## Computed density of states near the Fermi level and work function for films that contain platinum

The table below lists the density of states near the Fermi level and work function of 8 films that contain platinum, all calculated with rev-vdW-DF2 in CP2K. For the geometry, we relied on structures that had already been relaxed with PBE.

| crystal | crystal structure | film | DOS within 0.2 eV of the Fermi level (states/eV per atom) | work function (eV) |
|---|---|---|---|---|
| PtIr(100) | C2/m | 13.5 Å | 1.40 | 5.877 |
| TiPt8(001) | I4/mmm | 7.9 Å | 1.03 | 5.426 |
| PtW(001) | Pmma | 19.9 Å | 0.72 | 5.420 |
| PdPt(110) | I4_1/amd | 9.8 Å | 2.10 | 5.259 |
| CoPtO2(11-20) | R-3m | 5.7 Å | 0.63 | 5.136 |
| PdPtSi2(010) | Pmc2_1 | 18.2 Å | 0.42 | 5.059 |
| Pt2SiGe(010) | Pmc2_1 | 12.2 Å | 0.48 | 4.689 |
| YPt2Si2(100) | P4/nmm | 6.3 Å | 0.71 | 4.612 |

The work function and the density of states near the Fermi level mostly go up together in this table: a larger work function usually comes with a higher density of states near the Fermi level. Not every crystal fits, though. TiPt8(001) has a larger work function than PdPt(110) (5.426 eV against 5.259 eV), yet a lower density of states near the Fermi level (1.03 states/eV per atom against 2.10 states/eV per atom).